**Maximum gap near the Fermi level and defect formation energy for a set of lead vacancies**

The table below lists the maximum gap near the Fermi level and defect formation energy of 7 lead vacancies, all of which were calculated with rev-vdW-DF2 in VASP 6.6.1.

```
crystal     crystal structure                                                                 defect  max. gap near the Fermi level (eV)  defect formation energy (eV)
SnPb4Te2S3                R3m                             Pb vacancy (site 1 of 4), cell of 29 atoms                                0.43                          1.81
MgPbO2                   P4mm                             Pb vacancy (site 1 of 3), cell of 23 atoms                                0.74                          3.50
ZnPbS2                 P6_3mc                                           Pb vacancy, cell of 31 atoms                                0.96                          2.65
SnPbO2                   P4mm                                           Pb vacancy, cell of 31 atoms                                1.04                          3.15
PbO                    P4/nmm  Pb vacancy, −1.5% biaxial strain in the (001) plane, cell of 31 atoms                                1.45                          1.68
MgPb3O4                  P4mm                             Pb vacancy (site 1 of 3), cell of 31 atoms                                1.75                          4.11
PbBr2                  P6_3mc                                           Pb vacancy, cell of 23 atoms                                2.07                          0.72
```

Of all the entries, the Pb vacancy in MgPb3O4 shows the highest defect formation energy, namely 4.11 eV, and the Pb vacancy in PbBr2 the lowest, namely 0.72 eV. No consistent trend links the defect formation energy to the maximum gap near the Fermi level across these crystals.

Each defect is treated as neutral, and its energy is calculated for atoms exchanged with the pure elements.